Crystals of space group P312: lattice parameter c and density

For 8 crystals of space group P312, the lattice parameter c and density were calculated with SCAN+rVV10 in VASP. The results are listed in the table below. The mean atomic masses are determined by the formulas, not by the calculations.

```
crystal     mean atomic mass (u)   c (Å)  density (g/cm³)
GaInGe2Te6                109.54  7.1943             5.88
GaWBiO6                    62.06  4.9246             8.17
GaBiTeO6                   55.81  4.9683             7.27
GaBiSeO6                   50.41  4.9477             6.99
SrMnWO6                    46.93  5.3294             5.91
GaBiSO6                    45.20  4.8882             6.71
SrMnTeO6                   40.68  5.3827             5.07
SrMnSO6                    30.07  5.3282             4.32
```

As a rule, a higher density goes with a smaller lattice parameter c, though not in every case. Compare GaInGe2Te6 (density 5.88 g/cm³, lattice parameter c 7.1943 Å) with SrMnSO6 (density 4.32 g/cm³, lattice parameter c 5.3282 Å). The density is higher for GaInGe2Te6, but the lattice parameter c is larger, contrary to the tendency. No crystal in the table exceeds the lattice parameter c of GaInGe2Te6, which is 7.1943 Å, and none falls below that of GaBiSO6, which is 4.8882 Å.